Band gaps for a set of crystals that contain fluorine

The table lists the band gaps of 7 crystals that contain fluorine, calculated with PBE in FLEUR. The calculations used structures relaxed at the PBEsol level. The mean atomic mass is not a calculated quantity. It follows directly from the chemical formula. Band gaps calculated with PBE are typically smaller than measured values.

| crystal | structure | band gap (eV) | mean atomic mass (u) |
|---|---|---|---|
| LuF3 | P-3c1 | 8.153 | 58 |
| CaZnF4 | Cmmm | 5.055 | 30 |
| CdF2 | rutile | 2.925 | 50 |
| Ca3MgF8 | Pm-3m | 6.619 | 25 |
| LuSF | R-3m | 2.277 | 75 |
| LuTeF | R-3m | 0.305 | 107 |
| LuSeF | R-3m | 1.598 | 91 |

The band gap ranges from 0.305 eV for LuTeF to 8.153 eV for LuF3. In most cases the band gap is smaller where the mean atomic mass is higher. LuF3 deviates from this trend: its mean atomic mass (58 u) exceeds that of CaZnF4 (30 u), yet its band gap (8.153 eV) is larger than that of CaZnF4 (5.055 eV). The homologous series LuSF 2.277 eV, LuSeF 1.598 eV, LuTeF 0.305 eV shows a monotonic decrease of band gap.